## Calculated density and mean nearest-neighbour distance of crystals of space group Cmmm

This table contains 15 crystals of space group Cmmm and their density and mean nearest-neighbour distance, each calculated with PBEsol in VASP 6.6.1.

```json
[
  {"crystal": "Pb10Te5SeS4", "density (g/cm³)": 8.07, "mean nearest-neighbour distance (Å)": 2.99},
  {"crystal": "VAl", "density (g/cm³)": 4.67, "mean nearest-neighbour distance (Å)": 2.63},
  {"crystal": "NbBiSe4", "density (g/cm³)": 6.22, "mean nearest-neighbour distance (Å)": 2.60},
  {"crystal": "Al8Ni5Cu2Rh", "density (g/cm³)": 6.28, "mean nearest-neighbour distance (Å)": 2.50},
  {"crystal": "Cr3Mo", "density (g/cm³)": 8.50, "mean nearest-neighbour distance (Å)": 2.44},
  {"crystal": "MnFe7", "density (g/cm³)": 8.57, "mean nearest-neighbour distance (Å)": 2.41},
  {"crystal": "WMoS2O2", "density (g/cm³)": 7.39, "mean nearest-neighbour distance (Å)": 2.12},
  {"crystal": "Bi2O5", "density (g/cm³)": 6.97, "mean nearest-neighbour distance (Å)": 2.10},
  {"crystal": "V2InB2", "density (g/cm³)": 7.03, "mean nearest-neighbour distance (Å)": 2.09},
  {"crystal": "PtIrO4", "density (g/cm³)": 11.60, "mean nearest-neighbour distance (Å)": 1.97},
  {"crystal": "NbCrO4", "density (g/cm³)": 5.44, "mean nearest-neighbour distance (Å)": 1.97},
  {"crystal": "MnMoO4", "density (g/cm³)": 5.97, "mean nearest-neighbour distance (Å)": 1.91},
  {"crystal": "MoTe2O9", "density (g/cm³)": 4.69, "mean nearest-neighbour distance (Å)": 1.90},
  {"crystal": "TiMnO4", "density (g/cm³)": 4.73, "mean nearest-neighbour distance (Å)": 1.90},
  {"crystal": "ReWO6", "density (g/cm³)": 6.50, "mean nearest-neighbour distance (Å)": 1.89}
]
```

Within this set, the mean nearest-neighbour distance does not follow the density in any clear way. PtIrO4 shows the highest density, 11.60 g/cm³, while VAl shows the lowest density, 4.67 g/cm³. The density of VAl (4.67 g/cm³) is close to that of MoTe2O9 (4.69 g/cm³), whereas the mean nearest-neighbour distance differs markedly, at 2.63 Å and 1.90 Å. Whether every crystal listed here can be synthesized is not shown by calculations of this kind. Some are known only as hypothetical structures.